Crystals of four elements and their density and volume per atom

The table holds 13 crystals of four elements. It lists their density and volume per atom. UPET was used to compute these with PET-OMat-S. The column for mean atomic mass needs no calculation. It follows directly from the formula.

| crystal | density (g/cm³) | mean atomic mass (u) | volume per atom (Å³) |
|---|---|---|---|
| BaZr2PbO6 (Pmm2) | 6.9 | 62.30 | 15.1 |
| NiPtSiGe (P2_1) | 10.2 | 88.62 | 14.4 |
| Al3Ga2As3P2 (Imm2) | 3.7 | 50.71 | 22.5 |
| CoNiCuRh (Pmm2) | 9.7 | 71.02 | 12.1 |
| AlGa3As3P (Pm) | 4.4 | 61.49 | 23.0 |
| SrTaNO2 (I4/mcm) | 7.9 | 62.91 | 13.3 |
| FeCu2SnS4 (Fmm2) | 4.5 | 53.74 | 20.0 |
| Co3NiSiGe (Pm) | 8.3 | 56.03 | 11.2 |
| K3Ca2SbO6 (Fddd) | 3.7 | 34.60 | 15.4 |
| YPbPS (P4/mmm) | 6.0 | 89.78 | 24.6 |
| CsCaLiF4 (P4/mmm) | 2.9 | 36.56 | 21.3 |
| GaSbAsN (Pm) | 5.8 | 70.10 | 20.1 |
| CoIr3Si2Ge2 (P4mm) | 12.2 | 104.63 | 14.2 |

- YPbPS has the largest volume per atom in the table, at 24.6 Å³. Co3NiSiGe has the smallest, at 11.2 Å³.
- The density mostly falls as the volume per atom grows. A few crystals may break this pattern.
- Compare YPbPS with K3Ca2SbO6. The volume per atom is larger for YPbPS, at 24.6 Å³ against 15.4 Å³. The density of YPbPS, 6.0 g/cm³, is nevertheless higher than that of K3Ca2SbO6, 3.7 g/cm³.
- Why is YPbPS denser than K3Ca2SbO6 despite its larger volume per atom? The answer is the mean atomic mass. It is 89.78 u for YPbPS and 34.60 u for K3Ca2SbO6. Density is this mass over the volume per atom. The mass difference is the whole reason.
- CoIr3Si2Ge2 and Co3NiSiGe are also an exception. CoIr3Si2Ge2 has the larger volume per atom, with 14.2 Å³ against 11.2 Å³. Yet its density is higher, with 12.2 g/cm³ against 8.3 g/cm³.
- The larger volume per atom of CoIr3Si2Ge2 would lower its density. The heavier atoms of CoIr3Si2Ge2 raise it more. Their mean mass is 104.63 u, compared with 56.03 u for Co3NiSiGe. Since density is mean atomic mass over volume per atom, CoIr3Si2Ge2 ends up denser than Co3NiSiGe.
- Split the table by whether the crystals contain phosphorus. The 3 that do have a mean volume per atom of 23.4 Å³. The rest have 15.7 Å³.

Not all of these crystals are known to be makeable. Calculations like these cannot decide that. Some exist only on paper.